The electron affinity and minimum direct gap given here for 11 sheets that contain selenium were calculated, with LDA as the method and GPAW 26.7.0 as the code. All structures were first relaxed with PBE+D3(BJ) and then used as they were.

```
crystal	form	electron affinity (eV)	minimum direct gap (eV)
Zr2Se3S	2 layers	5.6	0.2
BiSbTeSe2	parallel, Se over Te	5.1	0.5
Pt2SnSe6	2 layers	4.9	0.7
SnSe2	3 layers	5.6	0.8
HfSe2	3 layers	5.9	0.8
In3Se2S	2 layers	4.8	1.1
WMoSe4	3 layers	4.3	1.2
PtSnSe4	single layer	4.8	1.2
Y2Te2Se	parallel, Te over Te	5.3	1.3
MoSe2	5 layers	4.4	1.5
GaSe	parallel, Se over Se	4.1	1.6
```

As a rule, the minimum direct gap tends to be smaller where the electron affinity is larger. Against the tendency, the minimum direct gap of Y2Te2Se is larger than that of In3Se2S (1.3 eV against 1.1 eV), even though Y2Te2Se has the larger electron affinity (5.3 eV against 4.8 eV). At the top of the range in minimum direct gap sits GaSe with 1.6 eV, and at the bottom Zr2Se3S with 0.2 eV.